# The elastic constant C12 and Debye temperature of crystals of space group Fm-3m

For 17 crystals of space group Fm-3m we tabulate the elastic constant C12 and Debye temperature. These are computed results, obtained with PBEsol using VASP.

| crystal | C12 (GPa) | elastic Debye temperature (K) |
|---|---|---|
| LaScAl2O6 | 125.33 | 772 |
| SrCaMn2O6 | 118.84 | 692 |
| BaCaTi2O6 | 107.83 | 684 |
| KLaTi2O6 | 111.19 | 677 |
| Ca2TaAlO6 | 108.87 | 650 |
| Ca2RuH6 | 27.01 | 545 |
| Ba2RuSnO6 | 89.63 | 502 |
| Sr2FeH6 | 24.94 | 441 |
| NbW3 | 187.56 | 369 |
| Li3Sb | 26.57 | 361 |
| ZnWPb2O6 | 126.68 | 322 |
| NaTl2RhF6 | 29.55 | 229 |
| K2PtH6 | 11.86 | 223 |
| Cs2AgSbCl6 | 21.50 | 177 |
| Rb2ZrCl6 | 9.48 | 162 |
| Rb2WCl6 | 11.10 | 156 |
| Cs2TeI6 | 8.88 | 104 |

There is a tendency, rather than a strict rule, for a higher Debye temperature to accompany a higher elastic constant C12. The trend does not hold for BaCaTi2O6 and NbW3. Although the Debye temperature of BaCaTi2O6 is higher (684 K against 369 K), its elastic constant C12 of 107.83 GPa is lower than the 187.56 GPa of NbW3. Averaged over the 7 crystals that contain oxygen, the elastic constant C12 is 112.62 GPa. For the remaining crystals it is 35.84 GPa. The highest elastic constant C12 in the table belongs to NbW3, at 187.56 GPa, and the lowest to Cs2TeI6, at 8.88 GPa.